**Change in volume per atom and distance to the site's neighbours for a set of point defects in crystals that contain phosphorus**

In GPAW, we ran LDA calculations on 13 point defects in crystals that contain phosphorus. The table holds the resulting change in volume per atom and distance to the site's neighbours.

```
crystal     crystal structure                                           defect  change in volume (%)  mean distance to neighbours (Å)
NbP                    I4_1md                        W-doped, cell of 36 atoms                 -0.55                           2.4771
AlB3As2P2                 R3m                       Ge-doped, cell of 32 atoms                 -0.71                           2.0575
MoP                  P6_3/mmc                                            25% S                 -0.09                           2.4211
Ta2Nb2AsP3                 C2                        W-doped, cell of 32 atoms                 -0.57                           2.5019
Al4GaP5                   I-4                       Ge-doped, cell of 30 atoms                  1.02                           2.4215
In2AsP                  P-4m2                                           25% Pb                  6.13                           2.6677
SrIrP                   P2_13                                           25% As                  2.37                           2.3779
AlInAsP                   R3m                       Se-doped, cell of 28 atoms                  0.49                           2.5935
Al2In2As3P                 Pm                                         12.5% Pb                  1.34                           2.7208
InTlP2                     Cm  25% Ge, −2% biaxial strain in the (11-20) plane                  0.40                           2.5972
Zr2As3P                    Pm                                           25% Hf                 -0.42                           2.7660
AlInSbP                    Pm                                           25% Ge                 -2.87                           2.5096
NaGe3P3                Pmc2_1                       Li-doped, cell of 28 atoms                 -2.56                           2.8541
```

If you sort the crystals by distance to the site's neighbours, the change in volume per atom column shows no clear pattern. The change in volume per atom ranges from -2.87 % for AlInSbP with 25% Ge to 6.13 % for In2AsP with 25% Pb.